# Summary of computed mean nearest-neighbour distance and density for crystals of space group P4/mmm

We calculated the mean nearest-neighbour distance and density of 15 crystals of space group P4/mmm with SevenNet-l3i5 as implemented in SevenNet, and the values are collected in the table. The mean atomic mass in the table was obtained from the chemical formula and was not a result of the calculations.

| crystal | mean nearest-neighbour distance (Å) | mean atomic mass (u) | density (g/cm³) |
|---|---|---|---|
| BaSrO2 | 2.716 | 64.24 | 5.317 |
| GaAlAs2 | 2.667 | 61.64 | 5.386 |
| LiTi2BiO6 | 2.089 | 40.76 | 5.763 |
| LiZr2BiO6 | 2.233 | 49.44 | 5.770 |
| MnAl4Co2Ni | 2.495 | 42.43 | 5.813 |
| FeNiO2 | 2.141 | 36.63 | 6.061 |
| La2AlGaO6 | 2.070 | 47.05 | 6.776 |
| Mn6PdRuN2 | 2.094 | 56.51 | 7.985 |
| LiHf2BiO6 | 2.202 | 66.89 | 8.120 |
| SiGePb4 | 3.064 | 154.92 | 8.577 |
| TiRuBi2O6 | 2.127 | 66.29 | 8.806 |
| CdHgO2 | 2.424 | 86.25 | 9.973 |
| AgRh | 2.725 | 105.39 | 10.829 |
| CdPt | 2.887 | 153.75 | 14.491 |
| Fe4CoPt5 | 2.667 | 125.77 | 15.083 |

The mean nearest-neighbour distance ranged from 2.070 Å for La2AlGaO6 to 3.064 Å for SiGePb4. When the crystals were compared pairwise, the one with the larger mean nearest-neighbour distance usually also had the higher mean atomic mass. The trend was broken by MnAl4Co2Ni and TiRuBi2O6: although the mean nearest-neighbour distance was larger for MnAl4Co2Ni (2.495 Å) than for TiRuBi2O6 (2.127 Å), the mean atomic mass of MnAl4Co2Ni was lower, at 42.43 u against 66.29 u. BaSrO2 and CdHgO2 were also an exception: BaSrO2 had the larger mean nearest-neighbour distance (2.716 Å against 2.424 Å), yet its mean atomic mass was lower than that of CdHgO2 (64.24 u against 86.25 u). Replacing one element by the next one down its group did not shift the mean nearest-neighbour distance in a consistent direction: LiTi2BiO6 2.089 Å, LiZr2BiO6 2.233 Å, LiHf2BiO6 2.202 Å.